Maximum shift of a host atom and gap between filled and empty levels for a set of point defects in crystals that contain vanadium

For 11 point defects in crystals that contain vanadium, the maximum shift of a host atom and gap between filled and empty levels were calculated with PBEsol. The calculations were run in Quantum ESPRESSO, and the results are collected in the table below.

```
crystal,crystal structure,defect,max. shift of a host atom (Å),gap between filled and empty levels (eV)
TaNb2VO10,P-4,"Ta-on-Nb antisite, cell of 28 atoms",0.02,2.136
YVO4,I4_1/amd,"V vacancy, cell of 35 atoms",1.74,0.765
V2MnO6,C2/m,"O interstitial, cell of 28 atoms",0.52,0.510
VSO5,P4/n,"O vacancy (1-fold site), cell of 27 atoms",0.67,0.359
MgV2O6,C2/m,"O vacancy (2-fold site), cell of 26 atoms",0.33,0.252
Y2VGaO7,Cm,"Y vacancy, cell of 32 atoms",0.63,0.224
V2CoO6,C2/m,"F interstitial, cell of 28 atoms",0.23,0.000
VFeSb,half-Heusler,"Sb vacancy, cell of 23 atoms",0.12,0.000
V2CrAuO7,C2,"Cr interstitial, cell of 34 atoms",1.34,0.000
VAlC2,P6_3mc,"V vacancy, cell of 31 atoms",0.46,0.000
NaVO2,R-3m,"O vacancy, +1.5% biaxial strain in the (001) plane, cell of 35 atoms",0.07,0.000
```

There is no discernible relation between the maximum shift of a host atom and the gap between filled and empty levels in these data.